**Calculated mean nearest-neighbour distance and density of crystals of space group P4/mmm that contain nitrogen**

The table below lists mean nearest-neighbour distance and density for 16 crystals of space group P4/mmm that contain nitrogen. All values were calculated with PBE in VASP 6.6.1.

```
crystal,mean nearest-neighbour distance (Å),density (g/cm³)
HfMoN2,2.22,11.474
ZrMoN2,2.23,8.013
Fe2CoRhN,2.05,8.489
SrFeSe2N,2.38,5.483
Sc2PN,2.48,3.653
ScHfN2,2.25,9.062
Cr6PdRuN2,2.07,8.018
Mg2Co2N,2.12,4.551
BaCa2SbN,2.75,4.336
Cr6IrRuN2,2.06,9.518
HfVN2,2.19,10.141
TaMoCN,2.18,11.804
Cr6CoRuN2,2.04,7.678
Cu2Hg2N,2.27,10.097
HfTaCN,2.25,13.954
TiTaN2,2.16,10.402
```

Here the mean nearest-neighbour distance and the density appear largely unrelated. The mean nearest-neighbour distance hardly separates ZrMoN2 (2.23 Å) from HfTaCN (2.25 Å), whereas the density does (8.013 g/cm³ versus 13.954 g/cm³). In this set, the density spans 3.653 g/cm³ (Sc2PN) to 13.954 g/cm³ (HfTaCN).

Calculations of this kind do not show whether all of these crystals can be made, and some of them exist only on paper.